A table of formation energy and density for crystals of two elements

This table covers 15 crystals of two elements. For each, it gives the formation energy and density, calculated with vdW-DF in SIESTA 5.4.2.

```
crystal    structure  formation energy (eV/atom)  density (g/cm³)
IrMo            Pmma                      -0.333             15.5
ScTa5          P-62m                       0.275             13.4
TaCo       CsCl type                      -0.115             13.3
IrO2          rutile                      -0.987             11.1
HfSi2           Cmcm                      -0.401              7.6
MnZn3       P6_3/mmc                      -0.049              7.1
LiAg       CsCl type                      -0.268              5.7
ZnO      zinc blende                      -1.687              5.3
NbSi2           Cmcm                      -0.216              5.2
MgSe       rock salt                      -1.366              3.9
SiGe        wurtzite                       0.068              3.6
MgO        rock salt                      -2.947              3.4
CaF2            Pnma                      -4.387              3.3
CaF2        fluorite                      -4.428              3.0
CaF2          Pmc2_1                      -4.214              2.9
```

A trend links the two properties. When the density is higher, the formation energy is usually higher as well. An exception is IrO2. Its density of 11.1 g/cm³ is higher than the 3.6 g/cm³ of SiGe. Its formation energy of -0.987 eV/atom is lower than the 0.068 eV/atom of SiGe. IrMo and MnZn3 form another counterexample. The density of IrMo is higher (15.5 g/cm³ against 7.1 g/cm³), while its formation energy is lower (-0.333 eV/atom against -0.049 eV/atom). The mean formation energy is -4.343 eV/atom among the 3 crystals that contain calcium and -0.669 eV/atom among the remaining ones.